**Longitudinal speed of sound, effective electron mass, Poisson's ratio and Debye temperature for a set of crystals that contain oxygen**

For 15 crystals that contain oxygen, the longitudinal speed of sound, effective electron mass, Poisson's ratio and Debye temperature were calculated with PBE in the unnamed plane-wave code and collected in the table below.

| crystal | structure | longitudinal speed of sound (km/s) | electron mass (mₑ) | Poisson's ratio | elastic Debye temperature (K) |
|---|---|---|---|---|---|
| NaLiCu2O4 | P-1 | 5.25 | 0.78 | 0.29 | 428 |
| AlGaIn2O6 | P-6m2 | 6.83 | 0.22 | 0.30 | 534 |
| KYHf2O6 | Fm-3m | 6.43 | 0.54 | 0.27 | 497 |
| Mg2Zn3CdO6 | P31m | 5.89 | 0.21 | 0.35 | 403 |
| Ti2N2O | Cmc2_1 | 7.12 | 0.94 | 0.37 | 429 |
| MgGeO3 | C2/m | 6.92 | 0.34 | 0.26 | 584 |
| YScAlBiO6 | R3 | 6.14 | 1.46 | 0.31 | 457 |
| ZrHfTiGeO8 | I-4 | 6.42 | 2.39 | 0.38 | 432 |
| KLaZr2O6 | P4/mmm | 7.09 | 0.62 | 0.27 | 540 |
| LuNbGe2O8 | I-4m2 | 6.79 | 2.02 | 0.31 | 519 |
| Sr3MgNb2O9 | P-3m1 | 6.78 | 0.70 | 0.26 | 542 |
| ScAlGa2O6 | R3 | 7.83 | 0.35 | 0.30 | 641 |
| ScZnTlO4 | R3m | 5.34 | 0.22 | 0.35 | 358 |
| WMoPb2O8 | I-4 | 3.63 | 1.20 | 0.34 | 237 |
| HfZn2SnO6 | R3 | 5.52 | 0.28 | 0.25 | 464 |

At the two ends of the range of Debye temperature stood ScAlGa2O6 with 641 K and WMoPb2O8 with 237 K. In most pairs of crystals, the one with the higher longitudinal speed of sound also had the higher Debye temperature.

Ti2N2O and Sr3MgNb2O9 did not fit this. The longitudinal speed of sound of Ti2N2O was higher (7.12 km/s against 6.78 km/s), but its Debye temperature, 429 K, was lower than the 542 K of Sr3MgNb2O9. Averaged over the 3 crystals that contain aluminium, the Debye temperature was 544 K. For the remaining crystals the mean was 453 K.